We now look at 12 crystals that contain silver. Their mean nearest-neighbour distance and formation energy, as given below, come from PBE calculations carried out in GPAW.

| crystal | structure | mean nearest-neighbour distance (Å) | formation energy (eV/atom) |
|---|---|---|---|
| K5AgSe3 | P-62m | 3.008 | −0.8601 |
| Ag2Bi | P6/mmm | 2.978 | 0.1423 |
| SrAg5 | P6/mmm | 2.941 | −0.1996 |
| Ag3Pd | Cu3Au type | 2.892 | −0.0527 |
| SrAg4As2 | R-3m | 2.784 | −0.3174 |
| Al2CuAg | Cm | 2.658 | −0.0582 |
| Ag3SI | R32 | 2.647 | −0.1187 |
| Sr2AgCBr | P4/mmm | 2.640 | −0.4114 |
| Ga2Ag | P4/mmm | 2.635 | −0.0129 |
| AgO2 | Fd-3m | 2.106 | 0.4342 |
| AgRh3B4 | Pmm2 | 2.073 | 0.0335 |
| AgSiF6 | P-1 | 1.774 | −2.2833 |

AgO2 has the highest formation energy of the table, 0.4342 eV/atom. At the other end is AgSiF6, with −2.2833 eV/atom. The mean nearest-neighbour distance does not follow the formation energy in any clear way across this table.